# Crystals of space group I-42d that contain tellurium and their calculated Debye temperature, lattice parameter c and elastic constant C44

For 14 crystals of space group I-42d that contain tellurium, the table gives the Debye temperature, lattice parameter c and elastic constant C44. These are calculated values, obtained with PBEsol in the unnamed plane-wave code.

```
crystal  elastic Debye temperature (K)   c (Å)  C44 (GPa)
ZnBeTe2                            271  11.588         40
Ga2GeTe                            264  11.909         38
Zn2TeSe                            246  11.685         36
GaCuTe2                            234  11.955         36
InCuTe2                            200  12.387         28
AlAuTe2                            186  12.229         27
GaAgTe2                            187  12.137         25
In2SnTe                            170  13.293         21
LiAlTe2                            189  11.747         19
LiGaTe2                            177  11.767         19
MgHgTe2                            151  13.011         18
MgCdTe2                            168  12.948         18
LiInTe2                            153  12.591         15
ScCuTe2                            123  12.284          9
```

In most of the table, the lattice parameter c falls as the Debye temperature rises, so that a higher Debye temperature tends to come with a smaller lattice parameter c. InCuTe2 and LiGaTe2 go against this. Although InCuTe2 has the higher Debye temperature of the two (200 K and 177 K), its lattice parameter c of 12.387 Å is larger than the 11.767 Å of LiGaTe2. Of all the crystals in the table, In2SnTe has the largest lattice parameter c, 13.293 Å, and ZnBeTe2 the smallest, 11.588 Å. The series LiAlTe2 11.747 Å, LiGaTe2 11.767 Å, LiInTe2 12.591 Å differs in one element only, taken from successive rows of one group. The lattice parameter c rises at every step.